We calculated the minimum optical phonon frequency and mean nearest-neighbour distance of 14 crystals that contain oxygen with r2SCAN, using the unnamed code, and the results are collected in the table.

```
crystal    structure  min. optical phonon at Γ (cm⁻¹)  mean nearest-neighbour distance (Å)
La2ScInO6        R-3                            −58.8                                2.148
CeO2        I4_1/amd                            110.9                                2.232
TiC2O6          C222                           −108.2                                1.416
LiO         P6_3/mmc                            135.5                                1.783
ZrVO4             Pc                            137.8                                1.893
BaCdSO          Cmcm                            −34.3                                2.443
ZnIn2SnO6         R3                            113.3                                2.052
WMoO6           P4/n                           −185.3                                1.805
TiGeO4        P6_3mc                            −56.5                                1.743
HfTiSi2O8       Immm                             73.8                                1.833
Y2ScAg3O6       C2/m                             40.0                                2.104
MgO         P4_2/mnm                            108.9                                1.951
Ba2TaBiO6       I4/m                            −26.0                                2.187
SnSiO4            P2                             64.7                                1.711
```

In this set, the minimum optical phonon frequency does not follow the mean nearest-neighbour distance in any recognisable way. With mean nearest-neighbour distances of 1.783 Å and 1.805 Å, LiO and WMoO6 are nearly level, whereas their minimum optical phonon frequencies of 135.5 cm⁻¹ and −185.3 cm⁻¹ are not. The largest mean nearest-neighbour distance in the table belongs to BaCdSO, at 2.443 Å, and the smallest to TiC2O6, at 1.416 Å. Any negative frequency listed below represents an imaginary one. So wherever such a value appears, the structure is not stable in the form considered.